This table gives 9 films with (010) faces that contain tin and their electron affinity and band gap. All values come from PBE calculations run in SIESTA.

| crystal | crystal structure | film | electron affinity (eV) | band gap (eV) |
|---|---|---|---|---|
| Si2Ge3Sn(010) | Imm2 | 12.3 Å, H-capped | 3.47 | 0.69 |
| GeSnO4(010) | Cmmm | 10.0 Å | 6.35 | 0.76 |
| SnO2(010) | – | 12 Å, O at the surface | 6.41 | 0.78 |
| Si3GeSn2(010) | Cm | 8.2 Å, H-capped | 3.54 | 0.99 |
| Si2GeSnC2(010) | Cm | 3.4 Å | 3.62 | 1.27 |
| HfSn3O8(010) | Cmmm | 6.9 Å | 6.11 | 1.41 |
| Sn2Pb3S5(010) | C2/m | 4.2 Å | 3.08 | 1.61 |
| SiGe3Sn2(010) | Cm | 4.3 Å, H-capped | 3.09 | 1.81 |
| BaSnO2(010) | P2_1/c | 16.4 Å | 1.09 | 2.02 |

The electron affinity of SnO2(010) is 6.41 eV. This is the largest value in the table. The electron affinity of BaSnO2(010) is the smallest, at 1.09 eV. The electron affinity and the band gap tend to move in opposite directions. A larger electron affinity usually goes with a smaller band gap. Compare HfSn3O8(010) and Si2Ge3Sn(010). The electron affinity is 6.11 eV for HfSn3O8(010) and 3.47 eV for Si2Ge3Sn(010). The band gap is 1.41 eV for HfSn3O8(010) and 0.69 eV for Si2Ge3Sn(010). So HfSn3O8(010) has the larger electron affinity but the larger band gap.